## Films with (110) faces and their surface energy and mean nearest-neighbour distance

The table holds 12 films with (110) faces. It lists their surface energy and mean nearest-neighbour distance. SevenNet was used to compute these with SevenNet-0.

\begin{tabular}{lrrrr}
\hline
crystal & crystal structure & film & surface energy (J/m²) & mean nearest-neighbour distance (Å) \\
\hline
AlN(110) & zinc blende & 9.3 Å & 2.161 & 1.8601 \\
Al2RhRu(110) & P4/mmm & 4.2 Å & 2.021 & 2.4862 \\
ZrS(110) & P4/nmm & 10.2 Å & 0.405 & 2.5101 \\
KBiS2(110) & P4/mmm & 14.8 Å & -0.094 & 2.8201 \\
TiWSi2Ge2(110) & F222 & 8.2 Å & 1.450 & 2.5483 \\
BeFeCoSi(110) & F-43m & 3.8 Å & 2.038 & 2.2519 \\
MnRh(110) & CsCl type & 6.3 Å & 1.633 & 2.5598 \\
MnCo2Si(110) & Heusler & 5.9 Å & 1.792 & 2.3723 \\
Li2Te(110) & antifluorite & 11.5 Å & 0.316 & 2.7591 \\
TaSi2(110) & I4/mmm & 9.3 Å & 1.222 & 2.6131 \\
WMoSi4(110) & Imma & 5.9 Å & 1.729 & 2.5256 \\
Ru(110) & fcc & 9.4 Å & 3.332 & 2.5344 \\
\hline
\end{tabular}

The surface energy ranges from -0.094 J/m² to 3.332 J/m². The low end is KBiS2(110). The high end is Ru(110). Crystals with a larger mean nearest-neighbour distance mostly have a lower surface energy. This is a tendency, not a strict rule.

Compare Ru(110) with MnCo2Si(110). The mean nearest-neighbour distance is larger for Ru(110), at 2.5344 Å against 2.3723 Å. The surface energy of Ru(110), 3.332 J/m², is nevertheless higher than that of MnCo2Si(110), 1.792 J/m². MnRh(110) has a mean nearest-neighbour distance of 2.5598 Å, and Ru(110) one of 2.5344 Å. These are nearly equal. The surface energy is 1.633 J/m² for MnRh(110) but 3.332 J/m² for Ru(110).